Density of states near the Fermi level, formation energy and mean nearest-neighbour distance computed for crystals that contain boron

For 20 crystals that contain boron, the table reports density of states near the Fermi level, formation energy and mean nearest-neighbour distance as obtained from calculations with PBE. These calculations were carried out in VASP. The mean atomic mass requires no calculation beyond the formula of each crystal.

| crystal | structure | DOS within 0.2 eV of the Fermi level (states/eV per atom) | formation energy (eV/atom) | mean atomic mass (u) | mean nearest-neighbour distance (Å) |
|---|---|---|---|---|---|
| LuMg2B6 | Cmmm | 0.19 | -0.32 | 32.0 | 2.03 |
| Ti6AlBSb | P-6 | 0.66 | -0.45 | 49.6 | 2.55 |
| Co2B | I4/mcm | 1.03 | -0.25 | 42.9 | 2.13 |
| InBSb2 | P-4m2 | 0.14 | 0.39 | 92.3 | 2.50 |
| LiBTe2 | R3m | 0.30 | 0.03 | 68.2 | 2.34 |
| FePt3B2 | Fmm2 | 0.71 | 0.00 | 110.5 | 2.32 |
| GaBSb2 | Cm | 0.39 | 0.50 | 81.0 | 2.32 |
| HfNbB2 | R-3m | 0.38 | -0.54 | 73.3 | 2.34 |
| Ga2InBAs4 | P3m1 | 0.07 | -0.02 | 70.6 | 2.37 |
| TiTa3B4 | Pm-3m | 0.23 | -0.61 | 79.2 | 2.29 |
| AlFe2B2 | Cmmm | 0.39 | -0.40 | 32.1 | 2.01 |
| NaPt3B | P6/mmm | 0.31 | -0.44 | 123.8 | 2.29 |
| CrMoB2 | I4_1md | 0.49 | -0.49 | 42.4 | 2.03 |
| AlGaInBSb4 | Cm | 0.09 | 0.14 | 88.7 | 2.53 |
| Cd3Si3B2C2 | P-6m2 | 0.26 | 0.75 | 46.7 | 2.16 |
| AlBSbP | Pmm2 | 0.30 | 0.10 | 47.6 | 2.20 |
| Al2RuB6 | R-3m | 0.44 | -0.01 | 24.4 | 1.95 |
| CrFeB8 | C2/m | 0.12 | -0.23 | 19.4 | 1.78 |
| CrWB8 | C2/m | 0.12 | -0.19 | 32.2 | 1.84 |
| B2AsN | R3m | 0.04 | 0.16 | 27.6 | 1.73 |

In most cases, a higher mean atomic mass goes with a larger mean nearest-neighbour distance. The trend does not hold for NaPt3B relative to Ti6AlBSb. The mean atomic mass is higher for NaPt3B (123.8 u) than for Ti6AlBSb (49.6 u). The mean nearest-neighbour distance of NaPt3B (2.29 Å) is nonetheless smaller than that of Ti6AlBSb (2.55 Å).